Density and volume per atom across crystals of space group Pnma

We look at 20 crystals of space group Pnma. Their density and volume per atom were calculated with PET-OMat-S+D3(BJ). The code was UPET 0.3.1. Note on the mass column: it is taken from the formula, not from the calculations.

```
crystal,density (g/cm³),mean atomic mass (u),volume per atom (Å³)
Rb3LiGe4,3.7,69,31.203
SbSeI,5.9,109,30.738
SbSI,5.4,94,28.880
SbSeBr,5.5,94,28.253
GaSbSe3,5.3,86,26.695
ScSbSe3,5.8,81,23.280
Na3LiGe4,3.4,46,22.422
CaMgSi,2.3,31,21.839
SbBrO,5.7,73,20.960
CaZrS3,3.6,45,20.936
CuSbS2,5.2,62,20.051
SeC2S2N2,2.4,28,19.048
MgAl2S4,2.6,30,18.759
BaH2,4.3,46,18.087
SbOF,5.3,52,16.471
PbZrO3,8.1,69,14.161
SrZnO2,5.5,46,13.862
CaSnO3,5.5,41,12.591
CaH2,2.1,14,11.338
LiVPO5,3.3,21,10.561
```

The highest density in the table belongs to PbZrO3. The lowest belongs to CaH2. Sort the crystals by density. The mean atomic mass then mostly rises along the list. So a higher density tends to go with a higher mean atomic mass. The tendency does not hold for CaSnO3 and Rb3LiGe4. The density is 5.5 g/cm³ for CaSnO3 and 3.7 g/cm³ for Rb3LiGe4. The mean atomic mass is 41 u for CaSnO3 and 69 u for Rb3LiGe4, so lower for CaSnO3. The volume per atom of Rb3LiGe4 is 31.203 Å³. For CaSnO3 it is 12.591 Å³. This is why Rb3LiGe4 is the less dense crystal, even with the heavier atoms. Density depends only on mass and volume per atom. The mean density is 5.5 g/cm³ for the 8 crystals that contain antimony, and 3.9 g/cm³ for the others. The density of SbSI is 5.4 g/cm³. For CaSnO3, it is 5.5 g/cm³, nearly the same. But the mean atomic mass values are 94 u and 41 u.